For 17 crystals of four elements, the density and mean nearest-neighbour distance were calculated with MACE-MPA-0 using MACE 0.3.16, and the results are collected below. The mean atomic mass is not a calculated result but follows from the chemical formula.

| crystal | structure | density (g/cm³) | mean atomic mass (u) | mean nearest-neighbour distance (Å) |
|---|---|---|---|---|
| CeIn3Hg2Rh | P-4m2 | 9.7 | 141.2 | 2.910 |
| Lu2NiPtSb2 | R3m | 10.8 | 141.2 | 2.731 |
| Ge3PbSe2S2 | Imm2 | 5.3 | 80.9 | 2.545 |
| TiAlCoCu | Pmmm | 6.3 | 49.3 | 2.524 |
| HfTi3Si3Ge | Pm | 6.3 | 59.9 | 2.513 |
| Ga2In2AsP3 | Pmm2 | 4.6 | 67.1 | 2.468 |
| Zn3HgTeS3 | Cm | 5.4 | 77.6 | 2.442 |
| CoNiGeS4 | Cm | 4.4 | 45.5 | 2.232 |
| Sr3Ti2PbO9 | P4/mmm | 5.8 | 47.3 | 2.143 |
| La2TiRuO6 | P4/mmm | 6.9 | 52.3 | 2.121 |
| BaSc2HfO6 | R32 | 6.2 | 50.2 | 2.072 |
| VMnPN | Cc | 5.5 | 37.7 | 2.001 |
| LaNbAl2O7 | Cmcm | 4.9 | 36.2 | 1.901 |
| Hf2SiGeO8 | C2/m | 7.6 | 48.8 | 1.875 |
| Ca2MgNi3H9 | P-3m1 | 3.8 | 19.3 | 1.871 |
| LiSiNO | Pca2_1 | 2.7 | 16.3 | 1.733 |
| ScGe3H3O6 | R3m | 3.3 | 27.8 | 1.420 |

Of all entries, CeIn3Hg2Rh has the largest mean nearest-neighbour distance, at 2.910 Å, and ScGe3H3O6 the smallest mean nearest-neighbour distance, at 1.420 Å. A higher mean atomic mass mostly goes with a larger mean nearest-neighbour distance, though not in every case. Zn3HgTeS3 runs against this trend: its mean atomic mass is higher than that of TiAlCoCu (77.6 u against 49.3 u), yet its mean nearest-neighbour distance is smaller (2.442 Å against 2.524 Å). TiAlCoCu and Hf2SiGeO8 nearly match in mean atomic mass (49.3 u, 48.8 u) but not in mean nearest-neighbour distance (2.524 Å, 1.875 Å).

Whether each of these crystals can actually be made is not settled by such calculations, and some are known only in theory.